Calculated values (PBEsol, SIESTA) of the net spin moment per atom and volume per atom are tabulated for 13 crystals of space group I4/mmm.

| crystal | net moment per atom (μB) | volume per atom (Å³) |
|---|---|---|
| CrH2 | 0.000 | 5.7 |
| AlCo2Ni | 0.703 | 11.0 |
| CuF | 0.000 | 11.5 |
| KFe2As2 | 0.349 | 18.7 |
| Sr3V2Br2O5 | 0.333 | 16.4 |
| Fe | 0.000 | 10.3 |
| Fe2CoNi | 1.800 | 10.8 |
| Sr2CrO4 | 0.281 | 12.7 |
| Sr3Cr2Br2O5 | 0.500 | 16.3 |
| BaMn2As2 | 0.000 | 21.5 |
| TiAu2 | 0.110 | 16.4 |
| Co2NiPt | 1.138 | 11.7 |
| Co2Pd | 1.236 | 11.9 |

A mean net spin moment per atom of 1.219 μB is found for the 4 crystals that contain cobalt, against 0.175 μB for the rest. In this set, the net spin moment per atom and the volume per atom appear unrelated.